The following data cover 6 crystals of the CsCl type. For each crystal they give the Fermi velocity, Drude plasma energy and product of resistivity and mean free path, calculated with LDA in SIESTA.

| crystal | mean Fermi velocity (×10⁵ m/s) | Drude plasma energy (eV) | resistivity × mean free path (×10⁻¹⁶ Ω m²) |
|---|---|---|---|
| MgSc | 2.953 | 4.258 | 9.78 |
| ScAg | 4.454 | 5.036 | 10.20 |
| ScCu | 5.068 | 5.359 | 9.27 |
| AlRu | 5.712 | 7.975 | 5.48 |
| MgAg | 13.019 | 8.742 | 8.89 |
| NbMo | 8.887 | 8.758 | 5.99 |

MgAg shows the highest Fermi velocity in the table, with 13.019 ×10⁵ m/s. MgSc lies at the other end, with 2.953 ×10⁵ m/s. Where the Drude plasma energy is higher, the Fermi velocity is usually higher as well. A counterexample is found in NbMo and MgAg. With 8.758 eV against 8.742 eV, NbMo has the higher Drude plasma energy. With 8.887 ×10⁵ m/s against 13.019 ×10⁵ m/s, its Fermi velocity is still lower than that of MgAg. The mean Fermi velocity is 4.158 ×10⁵ m/s over the 3 crystals that contain scandium. Over all other crystals it is 9.206 ×10⁵ m/s. MgAg and NbMo have nearly the same Drude plasma energy, 8.742 eV and 8.758 eV. Their Fermi velocities differ clearly, at 13.019 ×10⁵ m/s and 8.887 ×10⁵ m/s.